The table covers 6 point defects in crystals that contain nitrogen. Each row gives change in volume per atom and distance to the site's neighbours as calculated with PET-MAD-S 1.6, using UPET.

| crystal | crystal structure | defect | change in volume (%) | mean distance to neighbours (Å) |
|---|---|---|---|---|
| Sc4AlN5 | Immm | 20% Ge | 19.8 | 2.73 |
| Zr2NbN3 | P-3m1 | F-doped, cell of 24 atoms | 1.4 | 2.46 |
| HfTiCN | R3m | 25% Zr | 0.4 | 2.26 |
| MoN | P6_3/mmc | 2.78% Na | 0.3 | 2.30 |
| TaN | WC type | 25% O | 0.3 | 2.24 |
| Ga6AsP2N3 | P31m | 5.56% Zn | −0.2 | 2.22 |

The change in volume per atom and the distance to the site's neighbours mostly go together. A larger change in volume per atom usually comes with a larger distance to the site's neighbours. HfTiCN with 25% Zr and MoN with 2.78% Na go against this: HfTiCN with 25% Zr has the larger change in volume per atom (0.4 % against 0.3 %), yet its distance to the site's neighbours is smaller, 2.26 Å against 2.30 Å. Ga6AsP2N3 with 5.56% Zn has the smallest change in volume per atom, −0.2 %, and Sc4AlN5 with 20% Ge the largest, 19.8 %.